The calculations used PBEsol in the unnamed code and cover 9 crystals of space group P4/nmm. For each, the table gives the elastic constant C13 and mean nearest-neighbour distance.

\begin{tabular}{lrr}
\hline
crystal & C13 (GPa) & mean nearest-neighbour distance (Å) \\
\hline
YScSb & 42.96 & 3.0522 \\
HfTaN & 152.80 & 2.1897 \\
YMnC & 64.80 & 2.2229 \\
TiWN & 164.28 & 2.1305 \\
MoSiAs & 119.96 & 2.5480 \\
RuSiGe & 86.14 & 2.4139 \\
LiCdBi & 28.72 & 2.9666 \\
ZrTiCu & 92.07 & 2.6820 \\
ThAs2 & 67.60 & 2.9304 \\
\hline
\end{tabular}

Of all crystals listed, TiWN has the highest elastic constant C13 (164.28 GPa), while LiCdBi has the lowest elastic constant C13 (28.72 GPa). Crystals with a higher elastic constant C13 tend to have a smaller mean nearest-neighbour distance. ZrTiCu and YMnC run against this tendency. ZrTiCu has the higher elastic constant C13 of the two (92.07 GPa against 64.80 GPa), yet its mean nearest-neighbour distance is larger (2.6820 Å against 2.2229 Å).